Progress table: band gaps of crystals of space group P4/mmm that contain tin

The table below lists the band gaps I have calculated so far for 10 crystals of space group P4/mmm that contain tin, using revTPSS in VASP. All structures were relaxed beforehand with PBEsol, and I kept them fixed for the calculations reported here. I list the mean atomic mass for reference. It comes from the chemical formula, not from the calculations.

| crystal | mean atomic mass (u) | band gap (eV) |
|---|---|---|
| CdSn3Pb2Te6 | 137.4 | 0.0 |
| Sn4Te3Se | 117.1 | 0.0 |
| Ni4CuAgSn2 | 80.5 | 0.0 |
| Hf2SnPbO6 | 77.9 | 2.0 |
| HfNbSn2O6 | 60.5 | 0.0 |
| Zr2SnPbO6 | 60.4 | 2.0 |
| ZrHfSn2O6 | 60.3 | 1.7 |
| Ba2ZrSnO6 | 58.1 | 3.6 |
| BaZr2SnO6 | 53.4 | 3.1 |
| Ti2SnPbO6 | 51.8 | 1.2 |

As far as I can see, the mean atomic mass tends to run against the band gap: where the band gap is larger, the mean atomic mass is usually lower. The trend does not hold for Hf2SnPbO6 and Ti2SnPbO6. Although the band gap of Hf2SnPbO6 is larger (2.0 eV compared with 1.2 eV), its mean atomic mass of 77.9 u is higher than the 51.8 u of Ti2SnPbO6. The 4 crystals that contain zirconium have a mean band gap of 2.6 eV, while the others average 0.5 eV.